Values of band gaps for 9 crystals that contain scandium are given below. They were calculated with FLEUR at the WC level. All structures had first been relaxed using PBEsol. Mean atomic masses are given from the formula and are not calculation results.

\begin{tabular}{lrrr}
\hline
crystal & structure & mean atomic mass (u) & band gap (eV) \\
\hline
Y2Sc3N5 & R-3m & 38.3 & 0.0 \\
ScAlAg2 & Heusler & 71.9 & 0.0 \\
ScZr3Ru4 & Im-3m & 90.4 & 0.0 \\
La4LuSc3Si4 & C2/m & 81.5 & 0.0 \\
Sc3AlN4 & R-3m & 27.2 & 0.2 \\
YSc3InN5 & R3m & 40.9 & 0.4 \\
YSc3In2N6 & C2/m & 44.8 & 0.7 \\
Sc2O3 & P-3m1 & 27.6 & 3.4 \\
ScAlO3 & R32 & 24.0 & 4.4 \\
\hline
\end{tabular}

The mean atomic mass and the band gap tend to move in opposite directions in this table. Compare YSc3In2N6 with Y2Sc3N5. The mean atomic mass is 44.8 u for YSc3In2N6 and 38.3 u for Y2Sc3N5. The band gap is 0.7 eV for YSc3In2N6 and 0.0 eV for Y2Sc3N5, so YSc3In2N6 has the larger band gap despite its higher mean atomic mass. Compare Sc3AlN4 (mean atomic mass 27.2 u, band gap 0.2 eV) with Sc2O3 (mean atomic mass 27.6 u, band gap 3.4 eV). The mean atomic masses are close, the band gaps clearly differ.